# Values of longitudinal speed of sound, Young's modulus, Poisson's ratio and minimum optical phonon frequency calculated for crystals that contain oxygen

The 11 crystals that contain oxygen in the table were treated with MACE-MPA-0 in MACE 0.3.16, and their longitudinal speed of sound, Young's modulus, Poisson's ratio and minimum optical phonon frequency are given as calculated.

| crystal | longitudinal speed of sound (km/s) | Young's modulus (GPa) | Poisson's ratio | min. optical phonon at Γ (cm⁻¹) |
|---|---|---|---|---|
| TiSiO4 (Pmn2_1) | 10.156 | 359.41 | 0.25 | 122.6 |
| MgSiO3 (R32) | 9.836 | 295.10 | 0.26 | 203.9 |
| Ti2N2O (Cc) | 8.595 | 236.71 | 0.30 | 173.4 |
| HfSi2GeO8 (P-1) | 8.230 | 360.01 | 0.25 | 100.4 |
| HfNbSi2O8 (I-4m2) | 7.491 | 232.79 | 0.31 | 144.4 |
| NbO (Pm-3m) | 7.276 | 254.78 | 0.33 | 63.7 |
| HfVO4 (P2_1/c) | 6.996 | 249.65 | 0.31 | -44.3 |
| Hf3Nb2O10 (I4/mmm) | 6.639 | 259.13 | 0.34 | 48.3 |
| YWO4 (Cmmm) | 6.179 | 181.93 | 0.32 | 91.1 |
| IrMoO5 (Amm2) | 5.817 | 133.57 | 0.35 | 38.2 |
| La2TaNbO8 (C2) | 5.083 | 117.64 | 0.32 | 76.9 |

Crystals with a higher longitudinal speed of sound tend to have a higher minimum optical phonon frequency as well. HfVO4 is an exception: its longitudinal speed of sound is higher than that of La2TaNbO8 (6.996 km/s against 5.083 km/s), yet its minimum optical phonon frequency is lower (-44.3 cm⁻¹ against 76.9 cm⁻¹). MgSiO3 has the highest minimum optical phonon frequency in the table, at 203.9 cm⁻¹, and HfVO4 the lowest, at -44.3 cm⁻¹. In the table of phonon frequencies, a negative value marks an imaginary frequency, which shows that the structure is not stable in this form. Whether every crystal listed here can actually be made is not settled by such calculations, and some are known only on paper.